Crystals of four elements: density of states near the Fermi level, maximum atomic spin moment and degree of spin polarisation near the Fermi level

Below are calculated density of states near the Fermi level, maximum atomic spin moment and degree of spin polarisation near the Fermi level for 8 crystals of four elements. Method: r2SCAN, program: VASP. These runs start from structures that rev-vdW-DF2 had already relaxed.

```
crystal           DOS within 0.2 eV of the Fermi level (states/eV per atom)  max. spin moment of an atom (μB)  degree of spin polarisation (%)
Cr2GePbO6 (P4mm)                                                       0.36                              2.29                           100.00
Mo2GeSnTe6 (R3)                                                        0.39                              2.23                            64.05
VPtSnSe6 (P3m1)                                                        0.33                              1.69                            74.20
CoNiN2Cl2 (Amm2)                                                       0.51                              1.56                             2.76
ZrVSe2S2 (P-3m1)                                                       0.30                              1.38                            78.11
NbVSe2S2 (P-3m1)                                                       0.54                              1.28                            37.51
VWTe2S2 (P-6m2)                                                        0.27                              0.96                            80.97
ReWTeSe3 (P3m1)                                                        0.33                              0.91                            74.94
```

The highest density of states near the Fermi level belongs to NbVSe2S2 (0.54 states/eV per atom), the lowest to VWTe2S2 (0.27 states/eV per atom). Crystals with a higher density of states near the Fermi level mostly have a lower degree of spin polarisation near the Fermi level, though not in every case. This does not hold for Cr2GePbO6 and ZrVSe2S2, though: the density of states near the Fermi level of Cr2GePbO6 is higher (0.36 states/eV per atom compared with 0.30 states/eV per atom), yet its degree of spin polarisation near the Fermi level is higher than that of ZrVSe2S2 (100.00 % compared with 78.11 %).